## Crystals that contain zirconium, computed volume per atom and formation energy

The table lists the volume per atom and formation energy of 16 crystals that contain zirconium, calculated with PBEsol in VASP 6.6.1.

| crystal | volume per atom (Å³) | formation energy (eV/atom) |
|---|---|---|
| CaZr2PbO6 (P4/mmm) | 13.988 | -2.879 |
| ZrSi4GeSn2O16 (Fmmm) | 9.861 | -2.284 |
| ZrMn2PbO6 (R3) | 11.725 | -2.062 |
| Zr2HfTi3N6 (C2/m) | 10.550 | -1.922 |
| ZrCd2SnO6 (P4/mmm) | 13.321 | -1.692 |
| Zr2VN3 (Immm) | 10.871 | -1.627 |
| Zr3CrN4 (R-3m) | 10.907 | -1.596 |
| Zr4C3N (R-3m) | 12.540 | -1.222 |
| ZrTiMo4N6 (P-3m1) | 10.065 | -0.956 |
| ZrInN2 (P4/nmm) | 12.262 | -0.838 |
| Sc2Zr4GaTe2 (Amm2) | 21.048 | -0.726 |
| ZrSiGe (C2/c) | 16.919 | -0.641 |
| ZrCoMoSi2 (I-4m2) | 14.874 | -0.494 |
| ZrHfWMo3 (R3m) | 17.765 | -0.147 |
| Zr3Zn (P6_3/mmc) | 19.863 | -0.112 |
| Zr2HfTaNb4W4 (Pmm2) | 18.455 | -0.008 |

- Zr2HfTaNb4W4 has the highest formation energy in the table (-0.008 eV/atom), and CaZr2PbO6 has the lowest formation energy (-2.879 eV/atom).
- In most cases, the volume per atom is larger where the formation energy is higher.
- ZrTiMo4N6 runs against this: its formation energy is higher than that of CaZr2PbO6 (-0.956 eV/atom against -2.879 eV/atom), yet its volume per atom is smaller (10.065 Å³ against 13.988 Å³).
- Mean formation energy: -2.229 eV/atom for the 4 crystals that contain oxygen, -0.857 eV/atom for the rest.